Below are the calculated work function and surface energy of 9 films that contain titanium. All values come from PBEsol calculations in VASP.

| crystal | crystal structure | film | work function (eV) | surface energy (J/m²) |
|---|---|---|---|---|
| TiMoC2(11-20) | P-6m2 | 7.1 Å | 4.07 | 2.358 |
| Ti2NbCN2(001) | Immm | 18.3 Å | 3.29 | 2.696 |
| TiSbO3(11-20) | R3m | 8.5 Å | 3.27 | 0.285 |
| TiSi(100) | Cmmm | 7.2 Å | 3.95 | 1.748 |
| TiRh2W(110) | P4/mmm | 3.9 Å | 4.40 | 2.577 |
| Hf2TiN3(001) | Immm | 14.0 Å | 3.54 | 3.155 |
| Ti3Ag(111) | Cu3Au type | 11.7 Å | 4.28 | 1.885 |
| TiWC2(11-20) | R-3m | 9.1 Å | 4.30 | 3.290 |
| TiNbSi4(100) | Amm2 | 3.5 Å | 4.70 | 2.276 |

For these crystals, the surface energy and the work function appear unrelated.